## Films that contain silicon: ionisation energy and minimum direct gap

The table lists the ionisation energy and minimum direct gap of 12 films that contain silicon, calculated with HSE06@PBE in GPAW. The crystal structures were relaxed beforehand with PBEsol, a different method from the one used for these values.

```
crystal         crystal structure                               film  ionisation energy (eV)  minimum direct gap (eV)
HfSiC2(11-20)              P6_3mc                              5.0 Å                   4.261                      0.9
BaTlSiH(11-20)               P3m1                              9.0 Å                   3.997                      1.1
Si3Br(0001)                     –  10 Å, H-capped, Br at the surface                   5.465                      1.9
Si2Sn(11-20)                 P3m1                    6.2 Å, H-capped                   5.129                      2.1
SiGe5(010)                   Imm2                    6.0 Å, H-capped                   5.045                      2.1
Si5Sn(100)                  I-4m2                    4.0 Å, H-capped                   5.112                      2.2
LaNbSi2O8(100)              I-4m2                              3.4 Å                   7.938                      3.5
Si2SO3(0001)                    –              7 Å, S at the surface                   7.978                      4.2
SiGeO4(100)                  Cmmm                              9.1 Å                   9.191                      4.5
Si2CN4(100)                  Aea2                              8.3 Å                   7.392                      5.1
HfSiO4(100)                P4/nbm                              5.0 Å                   8.753                      6.5
SiO2(100)                  rutile                              4.2 Å                  10.242                      6.5
```

The table shows a tendency for the ionisation energy to rise with the minimum direct gap. Si5Sn(100) and Si3Br(0001) are one exception. Si5Sn(100) has the larger minimum direct gap of the two, 2.2 eV compared with 1.9 eV, while its ionisation energy, 5.112 eV, is lower than that of Si3Br(0001), 5.465 eV. Si2CN4(100) and Si2SO3(0001) also run counter to the tendency. Although Si2CN4(100) has the larger minimum direct gap, at 5.1 eV compared with 4.2 eV, its ionisation energy of 7.392 eV is lower than the 7.978 eV of Si2SO3(0001). The 5 crystals that contain oxygen have a mean minimum direct gap of 5.0 eV, the others a mean of 2.2 eV.